# Summary of mean nearest-neighbour distance, maximum zone-centre phonon frequency without LO shift and minimum optical phonon frequency for crystals of four elements

All values in the table are calculated. They cover the mean nearest-neighbour distance, maximum zone-centre phonon frequency without LO shift and minimum optical phonon frequency of 15 crystals of four elements and come from MACE-MPA-0 runs in MACE 0.3.16.

```
crystal              mean nearest-neighbour distance (Å)  max. phonon at Γ, no LO shift (cm⁻¹)  min. optical phonon at Γ (cm⁻¹)
ZrHgCO (P3m1)                                       2.07                                   548                            12.50
Y2TaN3O (Immm)                                      2.07                                   797                          -161.47
SrCaNb2O6 (Pmm2)                                    2.15                                   584                            58.23
BaSrZr2O6 (Imm2)                                    2.23                                   741                           -35.55
Ni3MoSi2Ge2 (Pm)                                    2.37                                   356                           105.61
MnFe2NiGe2 (P3m1)                                   2.43                                   252                            93.37
ZrTi2TaSi4 (Pm)                                     2.50                                   401                           108.77
ZnCo3NiCu3 (P-6m2)                                  2.51                                   249                            84.54
CuAgIBr (R3m)                                       2.59                                   145                            28.76
AlCu2AgTe4 (I-42m)                                  2.62                                   281                            46.27
ZrTi2Pb3Se9 (P-3m1)                                 2.62                                   276                           -87.03
Li2YScS4 (C2/m)                                     2.63                                   319                           106.23
La2AuPdSi4 (Amm2)                                   2.64                                   336                            27.81
MnCd5Te4Se2 (Cm)                                    2.71                                   196                            32.75
Sr4ScNbSe8 (C2/m)                                   2.73                                   276                           -73.42
```

On the whole, the mean nearest-neighbour distance is smaller where the maximum zone-centre phonon frequency without LO shift is higher. The tendency does not hold for La2AuPdSi4 against MnFe2NiGe2: the maximum zone-centre phonon frequency without LO shift is higher for La2AuPdSi4 (336 cm⁻¹ against 252 cm⁻¹), whereas its mean nearest-neighbour distance is larger (2.64 Å against 2.43 Å).

The phonon frequencies below give imaginary modes as negative values. Such a mode means the structure cannot be stable in this form.